Calculated mean nearest-neighbour distance and density are tabulated for 13 crystals that contain tungsten. Calculations were done with PBE+D3(BJ) in VASP. No calculation was needed for the mean atomic mass, which follows directly from the formula.

```
crystal	structure	mean atomic mass (u)	mean nearest-neighbour distance (Å)	density (g/cm³)
WS3	P6/mmm	70	2.330	4.2
TaW2MoS8	P-6m2	75	2.420	7.0
NbWTeS3	P3m1	83	2.500	7.2
TiW2MoTe3Se4S	Pm	104	2.546	8.0
WMoTe2S2	P-6m2	100	2.567	8.1
TaWSe2S2	Cm	98	2.469	8.4
WMoTe2SeS	P3m1	108	2.560	8.5
TaNbW2Se8	P3m1	106	2.565	8.6
TaNbW2Se8	Pmm2	106	2.562	8.6
Re2W2TeSe3S4	Pm	103	2.448	9.0
Ta2PtWSe8	P3m1	114	2.567	9.2
TaW3Te3Se5	Pm	126	2.592	9.6
WAsI	P-6m2	129	2.674	10.3
```

WAsI has the largest mean nearest-neighbour distance in the table, at 2.674 Å. WS3 has the smallest, at 2.330 Å. Where the mean atomic mass is higher, the mean nearest-neighbour distance is usually larger as well. Against this trend, the mean nearest-neighbour distance of WMoTe2SeS (2.560 Å) is smaller than that of WMoTe2S2 (2.567 Å), even though the mean atomic mass of WMoTe2SeS (108 u) is higher than that of WMoTe2S2 (100 u).